### Crystals that contain yttrium compared by net spin moment per atom and density of states at the Fermi level

We calculated the net spin moment per atom and density of states at the Fermi level of 6 crystals that contain yttrium with r2SCAN in the unnamed code, and the results are listed below. The atomic positions and cell shapes were relaxed in advance, using PBEsol. The mean atomic mass is fixed by the formula, so it is not a calculated result like the rest.

| crystal | mean atomic mass (u) | net moment per atom (μB) | DOS at the Fermi level (states/eV per atom) |
|---|---|---|---|
| Y2MnIrPb2 (P-4m2) | 140 | 0.690 | 0.55 |
| Y2MnCoPb2 (P-4m2) | 118 | 0.851 | 0.77 |
| Y2MnNiPb2 (P-4m2) | 118 | 0.799 | 0.26 |
| Y2MnFePb2 (P-4m2) | 117 | 1.091 | 0.61 |
| SmYO2F2 (R3m) | 52 | 0.833 | 1.65 |
| Y2TiCoO6 (Fm-3m) | 38 | 0.090 | 0.23 |

- No crystal here goes above the density of states at the Fermi level of SmYO2F2, which is 1.65 states/eV per atom, or below that of Y2TiCoO6, which is 0.23 states/eV per atom.
- On the whole, crystals with a larger net spin moment per atom also have a higher density of states at the Fermi level, though not every pair follows this.
- Y2MnFePb2 goes against this: its net spin moment per atom is larger than that of SmYO2F2 (1.091 μB against 0.833 μB), yet its density of states at the Fermi level is lower (0.61 states/eV per atom against 1.65 states/eV per atom).

Keep in mind that these calculations say nothing about whether every crystal here can be made, and some are known only on paper.